### Table of minimum direct gaps for crystals that contain cadmium

Values of minimum direct gaps are given for 9 crystals that contain cadmium. They were obtained from LDA calculations run in GPAW 26.7.0. The atomic positions and cell shapes come from an earlier relaxation with r2SCAN. The mean atomic mass is fixed by the formula and does not depend on the calculations.

```
crystal,structure,mean atomic mass (u),minimum direct gap (eV)
CaCdO2,P4/mmm,46.1,1.070
Zn3CdO4,Pmm2,46.6,0.206
CdSiAsP,I2_12_12_1,61.6,1.037
Zn2Cd3HgS6,Cm,71.7,0.710
MgCdSe2,R3m,73.7,1.073
ZnCd2Se3,I-4m2,87.9,0.415
ZnIn4CdSe8,C2,90.6,0.782
MgCd2Te2Se,P3m1,97.2,0.638
Cs4CdPb3Br12,Im-3m,111.2,2.250
```

No crystal in the table exceeds Cs4CdPb3Br12 in minimum direct gap (2.250 eV), and none falls below Zn3CdO4 (0.206 eV). No trend linking mean atomic mass to minimum direct gap is evident in the data.

Although CaCdO2 and Zn3CdO4 nearly agree in mean atomic mass, at 46.1 u and 46.6 u, their values of minimum direct gap are distinct: 1.070 eV and 0.206 eV. Within the table, the 4 crystals that contain zinc show a mean minimum direct gap of 0.528 eV, compared with 1.214 eV for those that do not.